# Calculated work function and density of states near the Fermi level for films that contain copper

This table gives 6 films that contain copper with their work function and density of states near the Fermi level, calculated in CP2K with PBE+D3. Geometries come from an earlier relaxation with PBEsol.

```
crystal,crystal structure,film,work function (eV),DOS within 0.2 eV of the Fermi level (states/eV per atom)
CuS2(001),Pa-3,5.7 Å,5.19,0.831
Al2Cu(010),Cmcm,5.8 Å,4.43,0.479
CuAu3Sn4(100),C2/m,10.8 Å,4.61,0.460
Mg3Zn2CuO6(10-10),–,"10 Å, Cu at the surface",5.92,0.422
LaCuSb2(100),P4/nmm,8.7 Å,3.73,0.378
Cu3Au(111),–,"11 Å, Cu at the surface",4.97,0.362
```

CuS2(001) has the highest density of states near the Fermi level at 0.831 states/eV per atom. Cu3Au(111) has the lowest density of states near the Fermi level at 0.362 states/eV per atom. Between density of states near the Fermi level and work function the table shows no evident link.